### The Fermi velocity, mean nearest-neighbour distance, net spin moment per atom and density of states near the Fermi level of crystals of two elements

For 6 crystals of two elements, the Fermi velocity, mean nearest-neighbour distance, net spin moment per atom and density of states near the Fermi level were computed with PBE in Quantum ESPRESSO, and the results appear in the table.

| crystal | mean Fermi velocity (×10⁵ m/s) | mean nearest-neighbour distance (Å) | net moment per atom (μB) | DOS within 0.2 eV of the Fermi level (states/eV per atom) |
|---|---|---|---|---|
| MnCu3 (P4/mmm) | 5.16 | 2.55 | 0.9 | 0.52 |
| NiCu (P4/nmm) | 2.59 | 2.49 | 0.2 | 1.08 |
| Co3Rh (R-3m) | 3.04 | 2.50 | 1.5 | 1.16 |
| VSi (zinc blende) | 1.65 | 2.40 | 0.3 | 1.39 |
| FeRu (CsCl type) | 3.40 | 2.57 | 1.6 | 1.47 |
| Ni3Pd (Cmmm) | 2.76 | 2.45 | 0.5 | 1.49 |

Broadly, the crystals with the larger mean nearest-neighbour distances were also those with the higher Fermi velocities. The tendency did not hold for NiCu and Ni3Pd. Although NiCu had the larger mean nearest-neighbour distance, 2.49 Å against 2.45 Å, its Fermi velocity was lower (2.59 ×10⁵ m/s against 2.76 ×10⁵ m/s). Among these crystals, FeRu had the largest mean nearest-neighbour distance, at 2.57 Å, and VSi the smallest, at 2.40 Å.